# Table of band gaps for crystals of space group I4/mcm

Below are the band gaps of 14 crystals of space group I4/mcm. None of these numbers are measured. They come from LAK calculations done in VASP. Before these calculations, the structures had been relaxed with a different method, PBEsol. The mean atomic mass is listed for reference. It is fixed by the formula rather than computed.

| crystal | mean atomic mass (u) | band gap (eV) |
|---|---|---|
| AgAuF4 | 63 | 1.17 |
| KAgF4 | 37 | 2.28 |
| CdGeS2 | 62 | 0.00 |
| KAuF4 | 52 | 2.98 |
| ScAlO3 | 24 | 3.31 |
| YAlO3 | 33 | 4.37 |
| PdSi | 67 | 0.00 |
| GaTlTe2 | 132 | 0.62 |
| LaAlO3 | 43 | 4.26 |
| RuPbO3 | 71 | 0.00 |
| Ta2B | 124 | 0.00 |
| Nb2B | 66 | 0.00 |
| Fe2B | 41 | 0.00 |
| AlInO3 | 38 | 1.56 |

The series ScAlO3 3.31 eV, YAlO3 4.37 eV, LaAlO3 4.26 eV changes one element down a group, but the band gap neither rises nor falls all the way. Crystals with a larger band gap tend to have a lower mean atomic mass, though this is a tendency rather than a strict rule. AgAuF4 and Fe2B are a case where the trend breaks. Although AgAuF4 has the larger band gap, at 1.17 eV versus 0.00 eV, its mean atomic mass is higher, at 63 u versus 41 u. GaTlTe2 and CdGeS2 are another exception: GaTlTe2 has the larger band gap of the two (0.62 eV against 0.00 eV), yet its mean atomic mass is higher, at 132 u compared with 62 u for CdGeS2. Among the crystals, 4 contain aluminium. Their average band gap is 3.38 eV, against 0.70 eV for the rest of the table.